Crystals of space group P-3m1, elastic constant C44, bulk modulus and elastic constant C13

For 13 crystals of space group P-3m1, elastic constant C44, bulk modulus and elastic constant C13 were calculated with PBEsol in GPAW, and the table gives the results.

\begin{tabular}{lrrr}
\hline
crystal & C44 (GPa) & bulk modulus (GPa) & C13 (GPa) \\
\hline
K2AgI3 & 11.24 & 19.85 & 16 \\
BaMg2Bi2 & 25.54 & 35.43 & 21 \\
BaLi2S2 & 31.85 & 41.72 & 28 \\
CaMg2P2 & 48.65 & 60.27 & 31 \\
NaCrS2 & 31.28 & 66.06 & 34 \\
Si2Sn & 39.13 & 69.24 & 34 \\
Sn3SeS2 & 51.55 & 58.64 & 45 \\
Zn3TeSe2 & 37.66 & 74.58 & 50 \\
Ag2PbS2 & 26.14 & 70.95 & 56 \\
Cd2SnS3 & 36.69 & 76.23 & 58 \\
Cd3Pd2 & 16.80 & 102.96 & 68 \\
AlCu2Ag & 46.22 & 129.03 & 90 \\
LuScAl2O6 & 133.80 & 200.14 & 152 \\
\hline
\end{tabular}

Bulk modulus and elastic constant C13 tend to rise together in this table. NaCrS2 and Sn3SeS2 go against this tendency. The bulk modulus of NaCrS2 is 66.06 GPa and that of Sn3SeS2 is 58.64 GPa, but the elastic constant C13 of NaCrS2, 34 GPa, is lower than that of Sn3SeS2, 45 GPa. The highest elastic constant C13 is that of LuScAl2O6, at 152 GPa, and the lowest is that of K2AgI3, at 16 GPa.